What follows is a table of density and volume per atom for 12 crystals that contain rhenium, computed with UPET at the PET-MAD-S 1.6 level. No calculation is needed for the mean atomic mass, which is obtained from the composition given by the formula.

| crystal | structure | density (g/cm³) | mean atomic mass (u) | volume per atom (Å³) |
|---|---|---|---|---|
| ReGe2 | I4/mmm | 12.379 | 110.5 | 14.821 |
| ZrHf3Re8 | P3m1 | 17.117 | 176.4 | 17.110 |
| BeReN2 | P6_3/mmc | 11.328 | 55.8 | 8.181 |
| HfVRe | Imma | 13.921 | 138.5 | 16.526 |
| TaVRe | Imma | 14.788 | 139.4 | 15.650 |
| ReB2 | P6_3/mmc | 12.636 | 69.3 | 9.103 |
| ZrHfRe4 | P6_3mc | 16.285 | 169.1 | 17.242 |
| ReTe2 | Pa-3 | 10.628 | 147.1 | 22.989 |
| LuAlNiRe | F-43m | 11.852 | 111.7 | 15.652 |
| ReGe2 | C2/m | 11.320 | 110.5 | 16.207 |
| Re3B | Cmcm | 19.056 | 142.4 | 12.405 |
| ReMoO6 | P42_12 | 5.872 | 47.3 | 13.366 |

Of all entries, ReTe2 has the largest volume per atom, at 22.989 Å³, while BeReN2 has the smallest volume per atom, at 8.181 Å³. A higher mean atomic mass mostly goes together with a larger volume per atom in this set, with some exceptions. An example that runs the other way is Re3B, whose mean atomic mass of 142.4 u is higher than the 110.5 u of ReGe2 (C2/m), while its volume per atom, 12.405 Å³, is smaller than the 16.207 Å³ found for ReGe2 (C2/m).